**Films that contain aluminium: density of states near the Fermi level and work function**

Here we look at 13 films that contain aluminium. The table shows their density of states near the Fermi level and work function. We calculated these values with r2SCAN+SOC, using the unnamed code. The crystal structures were relaxed before these calculations. This was done with another method, r2SCAN.

\begin{tabular}{lrrrr}
\hline
crystal & crystal structure & film & DOS within 0.2 eV of the Fermi level (states/eV per atom) & work function (eV) \\
\hline
AlCu3Pt4(100) & I4/mmm & 9.9 Å & 0.38 & 5.030 \\
TiAl5Ru6(010) & Cmmm & 6.3 Å & 0.83 & 4.707 \\
Th2Al(101) & I4/mcm & 11.2 Å & 1.18 & 3.163 \\
Ti4AlRu5(101) & P4/mmm & 11.9 Å & 0.35 & 3.550 \\
Hf2AlN(10-10) & P6\_3/mmc & 13.7 Å & 0.52 & 3.913 \\
V3Al2WC2(11-20) & P3m1 & 5.8 Å & 0.66 & 3.977 \\
Al3CuRu2(110) & P4/mmm & 8.6 Å & 0.45 & 4.769 \\
TaAl5Rh4(110) & P4/mmm & 8.3 Å & 0.46 & 4.674 \\
Zr3AlIn2(110) & P4/mmm & 8.7 Å & 0.94 & 3.861 \\
ThAlRh(10-10) & P-62m & 12.3 Å & 0.66 & 2.857 \\
LaAlSi2(11-20) & P-3m1 & 8.3 Å & 0.37 & 3.471 \\
Al4CuRu(100) & I422 & 8.9 Å & 0.50 & 4.388 \\
Al3Cu3Ag(11-20) & R3m & 6.9 Å & 0.35 & 4.215 \\
\hline
\end{tabular}

Which crystal has the largest work function? The answer is AlCu3Pt4(100), with 5.030 eV. The smallest work function is found for ThAlRh(10-10), with 2.857 eV. The density of states near the Fermi level and the work function do not follow each other in any clear way. Knowing one does not tell you the other in this table. Take the 4 crystals that contain copper. Their work function averages 4.601 eV. The other crystals average 3.797 eV.